## Calculated net spin moment per atom and density of states near the Fermi level for films with (001) faces

Calculated with LDA in FLEUR: net spin moment per atom and density of states near the Fermi level of 9 films with (001) faces. All crystals were relaxed with PBEsol first.

| crystal | crystal structure | film | net moment per atom (μB) | DOS within 0.2 eV of the Fermi level (states/eV per atom) |
|---|---|---|---|---|
| Fe3CoNi(001) | – | 13 Å, Co at the surface | 1.8 | 1.3 |
| Co(001) | fcc | 8.7 Å | 1.7 | 1.3 |
| Fe3Co2(001) | I4/mmm | 7.0 Å | 2.4 | 1.4 |
| Co2Ni3(001) | Immm | 18.4 Å | 1.0 | 1.3 |
| Co5Ni(001) | P2/m | 6.0 Å | 1.5 | 1.4 |
| HoN(001) | rock salt | 4.8 Å | 2.0 | 7.5 |
| FeCo2(001) | I4/mmm | 10.6 Å | 1.8 | 1.6 |
| MnAlGe(001) | P4/nmm | 17.5 Å | 0.6 | 0.7 |
| FeB(001) | Cmcm | 8.9 Å | 0.6 | 0.8 |

As a rule, where the net spin moment per atom is larger, the density of states near the Fermi level is higher too. Fe3CoNi(001) and Co5Ni(001) go against this. Fe3CoNi(001) has the larger net spin moment per atom (1.8 μB against 1.5 μB), yet its density of states near the Fermi level is lower: 1.3 states/eV per atom against 1.4 states/eV per atom. Averaged over the 6 crystals that contain cobalt, the net spin moment per atom comes to 1.7 μB. Over the others it comes to 1.1 μB.